Band gap, mean nearest-neighbour distance and formation energy across crystals that contain oxygen

Band gap, mean nearest-neighbour distance and formation energy, calculated with r2SCAN in VASP, for 11 crystals that contain oxygen. Values are below. Not computed: mean atomic mass. It is fixed by the formula.

```
crystal            band gap (eV)  mean atomic mass (u)  mean nearest-neighbour distance (Å)  formation energy (eV/atom)
KBe2BO3F2 (R-3c)             7.0                 17.10                                 1.59                     -3.0695
SiGeS4O12 (P-1)              4.7                 23.39                                 1.58                     -1.5272
ScGaO3 (R3c)                 4.6                 32.54                                 1.96                     -2.9474
La3YO6 (Pm)                  4.2                 60.16                                 2.35                     -3.7723
CuScO2 (P6_3/mmc)            2.6                 35.12                                 1.90                     -2.6214
AgReO4 (I4_1/a)              2.2                 59.68                                 1.88                     -1.3449
CaZnO2 (P-6m2)               1.3                 34.36                                 2.18                     -2.2317
SiGeAs2O (P2_1)              1.2                 53.31                                 1.97                     -0.5980
ZrTiO2 (P321)                0.0                 42.77                                 2.10                     -2.8565
ZrNbPb2O6 (P4mm)             0.0                 69.45                                 2.09                     -2.4647
KLiBi2O6 (R3m)               0.0                 56.00                                 2.14                     -1.0006
```

As band gap goes up, mean atomic mass mostly goes down. A few rows do not fit. Compare La3YO6 and ZrTiO2. La3YO6 has the larger band gap, 4.2 eV against 0.0 eV. But its mean atomic mass is higher, 60.16 u against 42.77 u.